Debye temperature, Young's modulus, volume per atom and Poisson's ratio calculated for crystals of three elements

The following table reports calculated Debye temperature, Young's modulus, volume per atom and Poisson's ratio for 13 crystals of three elements, obtained with HSE06 in the unnamed plane-wave code.

```
crystal    structure  elastic Debye temperature (K)  Young's modulus (GPa)  volume per atom (Å³)  Poisson's ratio
Cd3PbSe4       Pm-3m                         228.86                   75.4                 24.60             0.29
Y3MgN          Pm-3m                         385.92                  120.2                 23.25             0.24
HfTiAl4        F-43m                         548.23                  239.0                 16.52             0.18
Sc3ZnO         Pm-3m                         569.22                  201.3                 16.50             0.19
HfMoSi         P-62m                         393.43                  239.3                 16.38             0.29
Sc3CuO         Pm-3m                         559.46                  195.3                 16.32             0.20
MnZnF6         Fm-3m                         443.66                   94.9                 13.92             0.33
NbAl5Ni4      P4/mmm                         519.77                  208.6                 12.68             0.29
PNO       I2_12_12_1                         657.18                  130.3                 12.66             0.10
Ti3Co4Pt        R-3m                         419.43                  216.8                 12.46             0.34
ZrTa3C4         Pmmm                         634.63                  565.1                 11.40             0.21
Ta3MoC4         Pmmm                         633.23                  583.5                 10.80             0.23
NbV3C4         Pm-3m                         967.33                  601.5                  9.37             0.20
```

The volume per atom ranges from 9.37 Å³ for NbV3C4 to 24.60 Å³ for Cd3PbSe4. For the majority of entries, a crystal whose Debye temperature is higher than that of another has a smaller volume per atom. For Sc3ZnO and Ti3Co4Pt the trend is reversed: Sc3ZnO has the higher Debye temperature of the two (569.22 K against 419.43 K), while its volume per atom is larger (16.50 Å³ against 12.46 Å³). Averaged over the 3 crystals that contain carbon, the volume per atom is 10.52 Å³, against 16.53 Å³ for the others. Y3MgN and HfMoSi have nearly the same Debye temperature (385.92 K and 393.43 K) but clearly different values of the volume per atom (23.25 Å³ and 16.38 Å³).